# Maximum atomic spin moment, gap between filled and empty levels, change in volume per atom and distance to the site's neighbours of point defects in crystals that contain yttrium

Below are the maximum atomic spin moment, gap between filled and empty levels, change in volume per atom and distance to the site's neighbours of 6 point defects in crystals that contain yttrium. All values were calculated with PBEsol using the unnamed code.

| crystal | crystal structure | defect | max. spin moment of an atom (μB) | gap between filled and empty levels (eV) | change in volume (%) | mean distance to neighbours (Å) |
|---|---|---|---|---|---|---|
| Y2O3 | Ia-3 | P-doped, cell of 40 atoms | 0.30 | 0.594 | 2.1 | 2.54 |
| YAlO3 | R32 | 4.17% N | 0.52 | 0.573 | 0.5 | 2.09 |
| YTaO4 | C2/c | 12.5% Mo | 0.51 | 0.378 | −0.1 | 1.88 |
| YVO4 | I4_1/a | P-doped, cell of 24 atoms | 0.31 | 0.269 | 5.3 | 2.16 |
| YGaO3 | P6_3cm | Cd-doped, cell of 30 atoms | 0.17 | 0.150 | 2.5 | 2.18 |
| YNbO4 | P2/c | Ca-doped, cell of 24 atoms | 0.06 | 0.000 | 0.9 | 2.41 |

The maximum atomic spin moment is largest for YAlO3 with 4.17% N and smallest for Ca-doped YNbO4, with values of 0.52 μB and 0.06 μB. On the whole, the maximum atomic spin moment goes down as the distance to the site's neighbours goes up, although some crystals may not fit the trend. A case that breaks the pattern is P-doped Y2O3 next to Cd-doped YGaO3. Its distance to the site's neighbours is larger, 2.54 Å compared with 2.18 Å, and still its maximum atomic spin moment is larger, 0.30 μB compared with 0.17 μB.